# Computed elastic constant C11 and density of selected crystals of four elements

This table contains calculated values of elastic constant C11 and density for 13 crystals of four elements. All calculations were done in MACE using MACE-MPA-0. Not all of these crystals are necessarily possible to make, and this is not shown by calculations of this kind. Some exist only on paper.

<table>
<tr><th>crystal</th><th>structure</th><th>C11 (GPa)</th><th>density (g/cm³)</th></tr>
<tr><td>TiRuMo2N4</td><td>P3m1</td><td>517</td><td>8.4</td></tr>
<tr><td>Mg2ZnHgO4</td><td>P4mm</td><td>260</td><td>6.6</td></tr>
<tr><td>La2AlBiO6</td><td>R-3</td><td>234</td><td>7.2</td></tr>
<tr><td>CoNiPtSi6</td><td>I4mm</td><td>216</td><td>6.2</td></tr>
<tr><td>ZnGeSn2O6</td><td>R3</td><td>211</td><td>6.2</td></tr>
<tr><td>VMnAsP</td><td>P3m1</td><td>177</td><td>6.4</td></tr>
<tr><td>GaIn2As2P</td><td>I-4m2</td><td>101</td><td>5.0</td></tr>
<tr><td>Zn3CdSe2S2</td><td>R3m</td><td>93</td><td>4.7</td></tr>
<tr><td>Zn5TeSe2S2</td><td>R3m</td><td>87</td><td>4.8</td></tr>
<tr><td>Zn5PbSe3S3</td><td>P3m1</td><td>76</td><td>5.0</td></tr>
<tr><td>CaCdHg6S8</td><td>P-42m</td><td>55</td><td>6.1</td></tr>
<tr><td>SrAl2InAs</td><td>P3m1</td><td>43</td><td>4.2</td></tr>
<tr><td>Ca3In3CdPb</td><td>R-3m</td><td>41</td><td>5.6</td></tr>
</table>

With 8.4 g/cm³, TiRuMo2N4 has the highest density in the table, while SrAl2InAs has the lowest, 4.2 g/cm³. The elastic constant C11 and the density tend to increase together: crystals with a higher elastic constant C11 mostly have a higher density. Zn3CdSe2S2 has a higher elastic constant C11 than Ca3In3CdPb (93 GPa against 41 GPa), but its density is lower (4.7 g/cm³ against 5.6 g/cm³). The mean density is 4.8 g/cm³ for the 3 crystals that contain selenium and 6.2 g/cm³ for all other crystals in the table.